Calculated values (LDA, GPAW 26.7.0) of the densities of states near the Fermi level are tabulated for 15 crystals that contain carbon. Geometries: relaxed earlier with PBEsol. Mean atomic masses are taken from the formulas, not from the calculations.

| crystal | mean atomic mass (u) | DOS within 0.2 eV of the Fermi level (states/eV per atom) |
|---|---|---|
| SnGeSiC (R3m) | 58 | 0.048 |
| SiC (Cm) | 20 | 0.147 |
| Hf2InC (P6_3/mmc) | 121 | 0.245 |
| Ge2Sn5C3 (P3m1) | 77 | 0.251 |
| CdSiTeC (P3m1) | 70 | 0.275 |
| SnGeSiC (Pmm2) | 58 | 0.296 |
| TiTaC2 (P4/mmm) | 63 | 0.297 |
| Ti2NbCN2 (P3m1) | 38 | 0.379 |
| MoC (P6_3mc) | 54 | 0.426 |
| HfVCN (R3m) | 64 | 0.443 |
| Mo2AlC (P6_3/mmc) | 58 | 0.501 |
| TaSi2SnC2 (P3m1) | 63 | 0.532 |
| V2C (CdI2 type) | 38 | 0.577 |
| TiCrCN (R3m) | 31 | 0.761 |
| HfVSiC (R3m) | 67 | 0.799 |

Density of states near the Fermi level: maximum for HfVSiC (0.799 states/eV per atom), minimum for SnGeSiC (R3m) (0.048 states/eV per atom). Sorting by the mean atomic mass gives no clear ordering of the density of states near the Fermi level. Split by whether they contain vanadium, the crystals give mean densities of states near the Fermi level of 0.606 states/eV per atom (3 crystals) and 0.346 states/eV per atom (the rest).